# The work function, density of states near the Fermi level and mean nearest-neighbour distance of films with (0001) faces

For 18 films with (0001) faces we compute the work function, density of states near the Fermi level and mean nearest-neighbour distance with r2SCAN, using the unnamed plane-wave code, and collect the results in the table below.

| crystal | crystal structure | film | work function (eV) | DOS within 0.2 eV of the Fermi level (states/eV per atom) | mean nearest-neighbour distance (Å) |
|---|---|---|---|---|---|
| Mg3Sn(0001) | P6_3/mmc | 10.3 Å | 3.666 | 0.365 | 3.101 |
| HfSn2(0001) | – | 13 Å, Sn at the surface | 4.027 | 0.499 | 2.956 |
| Hf5Sn6Sb4(0001) | – | 13 Å, Sb at the surface | 4.183 | 0.633 | 2.945 |
| Hf5Sn6Pb4(0001) | – | 13 Å, Pb at the surface | 3.969 | 0.615 | 2.945 |
| PaPt3(0001) | P6_3/mmc | 5.0 Å | 4.768 | 0.445 | 2.843 |
| BaMo3Se3(0001) | P6_3/m | 11.2 Å | 3.121 | 0.507 | 2.697 |
| TaAlGe(0001) | – | 9 Å, Al at the surface | 4.203 | 0.586 | 2.636 |
| HfNi3(0001) | R-3m | 6.3 Å | 4.641 | 0.872 | 2.559 |
| Ru3Mo(0001) | P6_3/mmc | 8.6 Å | 4.633 | 0.948 | 2.543 |
| Ga3Pt2(0001) | P-3m1 | 21.0 Å | 4.503 | 0.220 | 2.542 |
| Al4CoIr2(0001) | R-3m | 6.6 Å | 4.437 | 0.528 | 2.469 |
| Co3Ir2(0001) | – | 10 Å, Ir at the surface | 5.298 | 0.991 | 2.452 |
| Co3Rh2(0001) | – | 10 Å, Rh at the surface | 5.055 | 0.923 | 2.452 |
| Co(0001) | hcp | 18.1 Å | 4.991 | 0.690 | 2.429 |
| Mg3Mn3Ir2(0001) | – | 8 Å, Mg at the surface | 4.148 | 0.793 | 2.421 |
| Mn3Ir(0001) | – | 8 Å, Mn at the surface | 5.070 | 1.068 | 2.351 |
| Ni3S2(0001) | R32 | 9.5 Å | 5.348 | 0.797 | 2.210 |
| Ti2O3(0001) | R-3c | 9.2 Å | 3.406 | 0.997 | 1.941 |

Crystals with a larger mean nearest-neighbour distance mostly have a lower density of states near the Fermi level. Compare Hf5Sn6Sb4(0001) with Ga3Pt2(0001). The mean nearest-neighbour distance of Hf5Sn6Sb4(0001) is larger (2.945 Å against 2.542 Å), while its density of states near the Fermi level is higher (0.633 states/eV per atom against 0.220 states/eV per atom). The density of states near the Fermi level spans a range from 0.220 states/eV per atom for Ga3Pt2(0001) to 1.068 states/eV per atom for Mn3Ir(0001).